Calculated maximum atomic spin moment, density of states near the Fermi level and distance to the site's neighbours for point defects in crystals that contain manganese

The maximum atomic spin moment, density of states near the Fermi level and distance to the site's neighbours in this table come from PBEsol calculations in Quantum ESPRESSO and cover 11 point defects in crystals that contain manganese.

```
crystal     crystal structure                      defect  max. spin moment of an atom (μB)  DOS within 0.4 eV of the Fermi level (states/eV per atom)  mean distance to neighbours (Å)
MnB2                   P6/mmm  Cl-doped, cell of 24 atoms                               2.3                                                       0.42                            2.305
MnCoP                    Pnma                       25% S                               2.5                                                       0.55                            2.328
MnPd                CsCl type  Cu-doped, cell of 32 atoms                               3.7                                                       0.61                            2.594
MnNi2Sn               Heusler                    12.5% Mg                               3.5                                                       0.62                            2.638
MnZn                CsCl type                      25% Ga                               2.6                                                       0.65                            2.537
MnNiP                   P-62m                    16.7% Se                               2.2                                                       0.68                            2.352
MnFe2Ni9               P4/mmm                    11.1% Au                               3.5                                                       0.71                            2.594
Mn3AlC                  Pm-3m                       25% B                               1.2                                                       0.88                            1.926
Mn3Fe3Si2               P-6m2                    16.7% Ga                               1.5                                                       1.06                            2.518
MnFeCo3Ni3               P4mm                    16.7% Pd                               2.8                                                       1.17                            2.522
MnFe                CsCl type                      25% Ni                               2.0                                                       1.53                            2.408
```

Where the distance to the site's neighbours is larger, the maximum atomic spin moment is usually larger too. One case against the trend: for Mn3Fe3Si2 with 16.7% Ga the distance to the site's neighbours is 2.518 Å and the maximum atomic spin moment is 1.5 μB, for Cl-doped MnB2 the distance to the site's neighbours is 2.305 Å and the maximum atomic spin moment is 2.3 μB. The larger distance to the site's neighbours here comes with the smaller maximum atomic spin moment.